Each row is one of 9 crystals of space group P3m1. The columns hold the minimum direct gap and density. We calculated them in GPAW with PBE+D3(BJ).

```
crystal   minimum direct gap (eV)  density (g/cm³)
Zn2IN                       0.227              5.8
Ga4Te3Se                    0.294              5.4
Zn2TeS                      0.323              5.1
B2SbP                       1.255              5.0
Ga3AlAs4                    0.617              4.8
ZnSiN2                      0.734              4.8
Zr2SeS3                     1.006              4.4
MgIBr                       3.264              4.3
Al2GaP3                     2.159              2.9
```

Zn2IN has the highest density in the table, at 5.8 g/cm³. Al2GaP3 has the lowest density, at 2.9 g/cm³. Crystals with a larger minimum direct gap tend to have a lower density. The tendency does not always hold. For B2SbP the minimum direct gap is 1.255 eV, for Ga3AlAs4 it is 0.617 eV. The density of B2SbP is 5.0 g/cm³, which is higher than the 4.8 g/cm³ of Ga3AlAs4. The 3 crystals that contain zinc have a mean density of 5.2 g/cm³. For the others the mean is 4.5 g/cm³.